**Results for films that contain gallium: calculated electron affinity, ionisation energy and minimum direct gap**

For each of 16 films that contain gallium, the electron affinity, ionisation energy and minimum direct gap given in the table were obtained from PBEsol calculations carried out with Quantum ESPRESSO.

```
crystal              crystal structure                     film  electron affinity (eV)  ionisation energy (eV)  minimum direct gap (eV)
Al5GaO9(0001)                        –  13 Å, Ga at the surface                   2.317                     6.3                    4.016
Al5GaN6(10-10)                    P31m                   14.1 Å                   2.946                     5.9                    2.957
Cs2Ga2Br3Cl3(110)                 Fmm2                    7.5 Å                   3.115                     5.7                    2.570
AlGaB2N4(010)                       Cm                    7.1 Å                   3.220                     5.3                    2.092
Y2Sc4Ga3N9(10-10)                    –    8 Å, Y at the surface                   3.336                     4.3                    0.958
Al2GaN3(010)                      Imm2                   14.1 Å                   3.367                     5.7                    2.517
Ga3SbAs2(010)                       Cc                    3.6 Å                   3.677                     5.2                    1.732
GaB2N3(100)                       Imm2                    8.2 Å                   3.696                     5.9                    2.479
Al2GaInP4(11-20)                  P3m1                    3.9 Å                   3.845                     5.9                    2.116
Ga5In3As2N10(11-20)                  –   8 Å, As at the surface                   3.907                     5.1                    1.190
GaSb(110)                  zinc blende                    4.3 Å                   3.924                     4.8                    1.250
GaCuSe2(110)                     I-42d                    7.9 Å                   4.025                     5.1                    1.124
AlGaInAs3(100)                    Imm2                    8.2 Å                   4.100                     5.0                    1.099
GaCuSeS(010)                        Cc                   11.5 Å                   4.125                     5.2                    1.110
AlGaIn4N6(010)                      Cm                   10.2 Å                   4.558                     5.3                    0.710
AlGa2P2N(100)                     Imm2                    7.2 Å                   4.638                     5.1                    0.448
```

For most pairs of crystals in the table, the one with the larger electron affinity has the smaller minimum direct gap. One departure from the trend concerns GaSb(110) and Y2Sc4Ga3N9(10-10). With 3.924 eV against 3.336 eV, GaSb(110) has the larger electron affinity, but its minimum direct gap (1.250 eV) is larger than that of Y2Sc4Ga3N9(10-10) (0.958 eV).